The table below lists the volume per atom, formation energy and density of 8 crystals that contain thallium, as calculated with PBE in the unnamed plane-wave code.

\begin{tabular}{lrrr}
\hline
crystal & volume per atom (Å³) & formation energy (eV/atom) & density (g/cm³) \\
\hline
GaTl6Sb (P-6m2) & 30.50 & 0.047 & 9.6 \\
La2TlCdAg4 (P4/mmm) & 24.15 & -0.275 & 8.8 \\
Na3TlTe3 (Pm-3m) & 35.92 & -0.515 & 4.3 \\
DyTlTeSe (R3m) & 32.35 & -1.178 & 7.4 \\
Mn2GaTlCo4 (R-3m) & 12.80 & 0.080 & 10.1 \\
Na2LiTlTe3 (P4/mmm) & 34.39 & -0.503 & 4.4 \\
Tl3AsS3 (R3m) & 29.24 & -0.320 & 6.4 \\
Tl4CdAs4Se (R3m) & 31.77 & -0.013 & 6.8 \\
\hline
\end{tabular}

As the formation energy increases, the volume per atom mostly decreases. Compare GaTl6Sb with La2TlCdAg4. The formation energy is higher for GaTl6Sb (0.047 eV/atom, against -0.275 eV/atom), while the volume per atom of GaTl6Sb is larger (30.50 Å³, against 24.15 Å³). The formation energy is highest for Mn2GaTlCo4, at 0.080 eV/atom, and lowest for DyTlTeSe, at -1.178 eV/atom.